# Table of density, lattice parameter a and formation energy for crystals with the Heusler structure that contain cobalt

I ran MACE-MPA-0 calculations in MACE for 14 crystals with the Heusler structure that contain cobalt, and the table collects the resulting density, lattice parameter a and formation energy. The mean atomic mass is listed for reference. It is fixed by the formula rather than computed.

| crystal | mean atomic mass (u) | density (g/cm³) | a (Å) | formation energy (eV/atom) |
|---|---|---|---|---|
| CoAg2Sn | 98 | 9.373 | 6.533 | 0.34 |
| CdCo2Hg | 108 | 11.444 | 6.300 | 0.45 |
| GaCoRe2 | 125 | 15.263 | 6.019 | 0.30 |
| TiZn2Co | 59 | 7.342 | 5.990 | −0.12 |
| LiCo2Sn | 61 | 7.640 | 5.960 | −0.04 |
| TiMnCo2 | 55 | 7.269 | 5.864 | −0.28 |
| GaCo2Re | 93 | 12.425 | 5.846 | 0.05 |
| ZnCo2Ge | 64 | 8.950 | 5.748 | −0.14 |
| FeCo2Ge | 62 | 8.678 | 5.734 | −0.16 |
| CrCo2Si | 49 | 7.331 | 5.639 | −0.28 |
| MnCo2Si | 50 | 7.574 | 5.606 | −0.45 |
| TiBeCo2 | 44 | 6.642 | 5.591 | −0.40 |
| BeGaCo2 | 49 | 7.824 | 5.506 | −0.30 |
| BeCo2Si | 39 | 6.719 | 5.351 | −0.60 |

Of all the entries, CoAg2Sn comes out with the largest lattice parameter a (6.533 Å) and BeCo2Si with the smallest (5.351 Å). Crystals with a larger lattice parameter a tend to have a higher formation energy as well, though this is a tendency rather than a strict rule.

TiZn2Co and GaCo2Re are a case where the trend breaks. Although TiZn2Co has the larger lattice parameter a, at 5.990 Å versus 5.846 Å, its formation energy is lower, at −0.12 eV/atom versus 0.05 eV/atom. ZnCo2Ge and TiMnCo2 break the pattern as well. Although TiMnCo2 has the larger lattice parameter a (5.864 Å, compared with 5.748 Å for ZnCo2Ge), its formation energy of −0.28 eV/atom is lower than the −0.14 eV/atom of ZnCo2Ge. The 3 crystals that contain beryllium have a mean lattice parameter a of 5.483 Å, while the rest average 5.931 Å.